The table holds calculated mean nearest-neighbour distance, Debye temperature and Young's modulus for 15 crystals that contain barium. All runs used PBEsol in the unnamed code.

| crystal | structure | mean nearest-neighbour distance (Å) | elastic Debye temperature (K) | Young's modulus (GPa) |
|---|---|---|---|---|
| Ba2AlRuO6 | Fm-3m | 2.118 | 550.76 | 251 |
| BaZr2SnO6 | Pmm2 | 2.150 | 442.74 | 167 |
| Ba2TaBiO6 | C2/m | 2.160 | 316.38 | 122 |
| KBaTa2O6 | Fm-3m | 2.181 | 531.11 | 290 |
| Ba3In2O6 | I4/mmm | 2.240 | 314.37 | 102 |
| Ba4Zr3SnO12 | P4/mmm | 2.247 | 524.47 | 243 |
| Ba3In2O5F2 | I4/mmm | 2.335 | 315.80 | 98 |
| BaPt4Si4 | I4/m | 2.499 | 279.85 | 135 |
| Ba2Cl3F | Pmc2_1 | 2.896 | 178.96 | 29 |
| Ba3ZnO | Pm-3m | 2.907 | 174.22 | 37 |
| BaAs | P-6m2 | 2.965 | 184.01 | 43 |
| Ba2Ag2BiAs | P-6m2 | 2.992 | 204.96 | 67 |
| Ba2SrCaLi4Bi4 | C2/m | 3.034 | 216.69 | 59 |
| BaAl2 | cubic Laves | 3.138 | 316.53 | 81 |
| BaSrBiCl | P4/mmm | 3.300 | 172.89 | 40 |

I find the highest Debye temperature for Ba2AlRuO6 (550.76 K) and the lowest for BaSrBiCl (172.89 K). As a rule, the Young's modulus is higher where the Debye temperature is higher, with some exceptions. Compare BaAl2 with BaPt4Si4: BaAl2 has the higher Debye temperature (316.53 K versus 279.85 K), but a Young's modulus (81 GPa) that is lower than that of BaPt4Si4 (135 GPa). Ba2Cl3F compared with BaSrBiCl is a further case. Its Debye temperature is higher (178.96 K vs. 172.89 K), and its Young's modulus is nevertheless lower (29 GPa vs. 40 GPa).